**Band gap and mean nearest-neighbour distance of crystals that contain oxygen**

Here are the band gap and mean nearest-neighbour distance of 19 crystals that contain oxygen, as obtained from revTPSS calculations with VASP.

```
crystal                    band gap (eV)  mean nearest-neighbour distance (Å)
Mg3CdO4 (Pm)                         1.7                               1.9996
HfO2 (Pca2_1)                        4.4                               2.0630
AlInO3 (cubic perovskite)            0.0                               1.9939
LaYAl2O6 (I-42m)                     3.6                               2.0027
LaAlO3 (cubic perovskite)            3.4                               2.0512
TiIr2WO8 (Pm)                        0.0                               1.9542
Sr2LaNbO6 (I4/m)                     3.0                               2.1767
TiV2WO8 (Pm)                         0.0                               1.9233
CdCuSnO3 (Pmm2)                      0.0                               2.0003
Sr2HfTiO6 (P4/mmm)                   1.9                               2.1471
FeSbO3 (R3m)                         1.0                               1.9522
SiO2 (R32)                           5.9                               1.6263
TiSiO4 (Pmmm)                        1.3                               1.8435
Sr2TiSnO6 (P4/mmm)                   2.0                               2.1418
ScInO3 (cubic perovskite)            0.0                               2.1871
Mg2TiSnO6 (P4/mmm)                   1.1                               2.0812
BiFeO3 (R3m)                         0.9                               1.9878
ZrTiO4 (I4_1md)                      2.4                               1.9846
ZnO (wurtzite)                       0.7                               1.9785
```

Sorting by mean nearest-neighbour distance does not put the band gap in any recognizable order.